Computed lattice parameter a and density of states near the Fermi level across crystals with the cubic perovskite structure

This section collects lattice parameter a and density of states near the Fermi level for 8 crystals with the cubic perovskite structure. The values are results of MS2 calculations carried out with VASP. The mean atomic mass listed in the table is not a calculated result. It follows directly from the chemical formula.

```
crystal  a (Å)  DOS within 0.2 eV of the Fermi level (states/eV per atom)  mean atomic mass (u)
BaFeO3    3.91                                                      0.224                    48
SrRuO3    3.95                                                      0.223                    47
BaNbO3    4.12                                                      0.253                    56
BaPbO3    4.31                                                      0.158                    79
YAlRh3    4.47                                                      0.861                    85
YGaRh3    4.51                                                      0.926                    93
SrRuS3    4.73                                                      0.583                    57
SrRuSe3   4.93                                                      1.691                    85
```

The density of states near the Fermi level ranges from 0.158 states/eV per atom for BaPbO3 to 1.691 states/eV per atom for SrRuSe3. The density of states near the Fermi level and the lattice parameter a tend to rise together: a higher density of states near the Fermi level usually comes with a larger lattice parameter a. Against this trend, BaFeO3 has a higher density of states near the Fermi level than BaPbO3 (0.224 states/eV per atom versus 0.158 states/eV per atom), and still the lattice parameter a of BaFeO3 is smaller: 3.91 Å against 4.31 Å. For SrRuO3 0.223 states/eV per atom, SrRuS3 0.583 states/eV per atom, SrRuSe3 1.691 states/eV per atom, where a single element is exchanged for heavier members of its group, each step raises the density of states near the Fermi level.